For 8 crystals of space group P4mm, the band gaps were calculated with rSCAN using GPAW 26.7.0, and the results are collected in the table. Before these calculations, the structures were relaxed with rev-vdW-DF2. The mean atomic mass was taken from the chemical formula and was not calculated.

```json
[
  {"crystal": "GeSnTe2", "mean atomic mass (u)": 112, "band gap (eV)": 0.00},
  {"crystal": "GeSnSe2", "mean atomic mass (u)": 87, "band gap (eV)": 0.19},
  {"crystal": "Al2TlSbC", "mean atomic mass (u)": 78, "band gap (eV)": 0.00},
  {"crystal": "CuSnS2", "mean atomic mass (u)": 62, "band gap (eV)": 0.00},
  {"crystal": "Al2TlPC", "mean atomic mass (u)": 60, "band gap (eV)": 0.26},
  {"crystal": "Fe2SeS", "mean atomic mass (u)": 56, "band gap (eV)": 0.00},
  {"crystal": "ZnSnO2", "mean atomic mass (u)": 54, "band gap (eV)": 1.86},
  {"crystal": "MgSnO2", "mean atomic mass (u)": 44, "band gap (eV)": 1.92}
]
```

Crystals with a higher mean atomic mass mostly had a smaller band gap. Comparing GeSnSe2 with Fe2SeS went against the tendency: the mean atomic mass of GeSnSe2 was higher (87 u against 56 u), yet its band gap was larger (0.19 eV against 0.00 eV).